**Lattice parameter a and band gap calculated for crystals of space group Pmm2 that contain phosphorus**

For 7 crystals of space group Pmm2 that contain phosphorus we calculated the lattice parameter a and band gap with AM05, using SIESTA. The results are collected in the table below.

<table>
<tr><th>crystal</th><th>a (Å)</th><th>band gap (eV)</th></tr>
<tr><td>TaNb3As2P2</td><td>3.3615</td><td>0.000</td></tr>
<tr><td>V2Sb2P3Cl3</td><td>3.4338</td><td>0.000</td></tr>
<tr><td>Ga4As3P</td><td>3.9918</td><td>0.682</td></tr>
<tr><td>Al4As3P</td><td>3.9952</td><td>1.304</td></tr>
<tr><td>GaInAsP</td><td>4.0774</td><td>0.322</td></tr>
<tr><td>AlInSbP</td><td>4.2315</td><td>0.340</td></tr>
<tr><td>In4As3P</td><td>4.2940</td><td>0.000</td></tr>
</table>

At 4.2940 Å, the lattice parameter a of In4As3P is the largest in the set. The smallest value, 3.3615 Å, belongs to TaNb3As2P2. No clear relationship between the band gap and the lattice parameter a is apparent in this table. The lattice parameter a does not follow a single direction in the series Al4As3P 3.9952 Å, Ga4As3P 3.9918 Å, In4As3P 4.2940 Å, although all other elements are kept the same.